Below are calculated surface energy, work function, net spin moment per atom and density of states near the Fermi level for 10 films that contain nickel. The method throughout is PBEsol, and the code is GPAW 26.7.0.

| crystal | crystal structure | film | surface energy (J/m²) | work function (eV) | net moment per atom (μB) | DOS within 0.2 eV of the Fermi level (states/eV per atom) |
|---|---|---|---|---|---|---|
| MnNiSb(110) | half-Heusler | 4.1 Å | 1.43 | 4.5 | 1.34 | 0.642 |
| CoNi3B2(110) | Fmm2 | 7.2 Å | 2.82 | 5.0 | 0.15 | 0.892 |
| Fe3Ni2(001) | Immm | 6.6 Å | 2.58 | 4.6 | 1.89 | 1.028 |
| Fe2Ni3(100) | C2/m | 7.2 Å | 2.76 | 4.4 | 1.52 | 1.047 |
| FeNi2Pt(110) | Pmmm | 8.4 Å | 2.06 | 5.2 | 1.15 | 1.083 |
| Co4Ni(100) | C2/m | 7.1 Å | 2.87 | 4.6 | 1.51 | 1.115 |
| CoNi(10-10) | R-3m | 4.2 Å | 2.78 | 4.8 | 1.26 | 1.380 |
| NiPd(10-10) | R-3m | 6.1 Å | 2.02 | 5.0 | 0.54 | 1.595 |
| Ni3Pd(010) | P2_1/m | 5.4 Å | 2.32 | 5.0 | 0.62 | 1.609 |
| NiPt(11-20) | R-3m | 5.4 Å | 2.40 | 5.1 | 0.59 | 1.800 |

Where the net spin moment per atom is larger, the work function is usually smaller. An exception to watch for is FeNi2Pt(110). Its net spin moment per atom of 1.15 μB is above the 0.15 μB of CoNi3B2(110), and still its work function (5.2 eV) is larger than that of CoNi3B2(110) (5.0 eV).

No crystal in the table has a net spin moment per atom above that of Fe3Ni2(001) (1.89 μB) or below that of CoNi3B2(110) (0.15 μB). If we take only the 3 crystals that contain iron, the net spin moment per atom averages 1.52 μB. Over the remaining crystals it averages 0.86 μB.